The table lists the elastic constant C11, Young's modulus and elastic constant C12 of 8 crystals of four elements. All values were calculated with PET-MAD-S 1.6 in UPET 0.3.1.

| crystal | structure | C11 (GPa) | Young's modulus (GPa) | C12 (GPa) |
|---|---|---|---|---|
| In7Sb2As4P | R3m | 87.7 | 61.9 | 36 |
| GaInSbAs | P3m1 | 93.0 | 72.2 | 37 |
| Zn4TeSe2S | P3m1 | 98.3 | 74.4 | 42 |
| BaCaGa4P4 | P-3m1 | 129.7 | 119.0 | 31 |
| Al3Ga4As4N3 | R3m | 145.1 | 119.3 | 59 |
| AlGa4As3N2 | R3m | 152.7 | 126.2 | 63 |
| Zr2HfCN2 | I4/mmm | 402.0 | 365.6 | 167 |
| TaW2Mo2C5 | P3m1 | 556.5 | 485.8 | 152 |

Ranked by elastic constant C11, the crystals stand in precisely the order they take when ranked by Young's modulus.